**Maximum gap near the Fermi level, distance to the site's neighbours and change in volume per atom of bismuth-doped crystals, a worked exercise**

Here 10 bismuth-doped crystals are set out with their maximum gap near the Fermi level, distance to the site's neighbours and change in volume per atom. None of these figures is measured: each was computed with rVV10 in the unnamed plane-wave code.

<table>
<tr><th>crystal</th><th>crystal structure</th><th>defect</th><th>max. gap near the Fermi level (eV)</th><th>mean distance to neighbours (Å)</th><th>change in volume (%)</th></tr>
<tr><td>HgO</td><td>Pnma</td><td>Bi-doped, cell of 32 atoms</td><td>0.6</td><td>2.3287</td><td>-0.4</td></tr>
<tr><td>WMoTe4</td><td>P-3m1</td><td>Bi-doped, cell of 36 atoms</td><td>0.6</td><td>2.9136</td><td>0.0</td></tr>
<tr><td>Ga2SnI6</td><td>R3</td><td>Bi-doped, cell of 36 atoms</td><td>1.4</td><td>3.2150</td><td>0.1</td></tr>
<tr><td>GeSnI2Br2</td><td>P2/m</td><td>Bi-doped, cell of 24 atoms</td><td>1.3</td><td>3.1928</td><td>0.6</td></tr>
<tr><td>W2Mo2TeSe7</td><td>Cm</td><td>Bi-doped, cell of 48 atoms</td><td>0.6</td><td>2.9264</td><td>0.3</td></tr>
<tr><td>GeSe</td><td>Pnma</td><td>Bi-doped, cell of 32 atoms</td><td>0.5</td><td>2.8787</td><td>1.0</td></tr>
<tr><td>W3MoS8</td><td>P-6m2</td><td>Bi-doped, cell of 36 atoms</td><td>0.4</td><td>2.9419</td><td>2.4</td></tr>
<tr><td>SiS2</td><td>Ibam</td><td>Bi-doped, cell of 48 atoms</td><td>2.2</td><td>2.6955</td><td>2.4</td></tr>
<tr><td>As2Te3</td><td>P-1</td><td>Bi-doped, cell of 50 atoms</td><td>0.4</td><td>3.0546</td><td>1.0</td></tr>
<tr><td>As2S3</td><td>P2_1/c</td><td>Bi-doped, cell of 40 atoms</td><td>1.5</td><td>2.6423</td><td>1.0</td></tr>
</table>

Of the crystals listed, 3 contain sulfur. Their mean change in volume per atom is 1.9 %, against 0.4 % for the others. Setting the maximum gap near the Fermi level against the change in volume per atom, we find no consistent pattern in these crystals.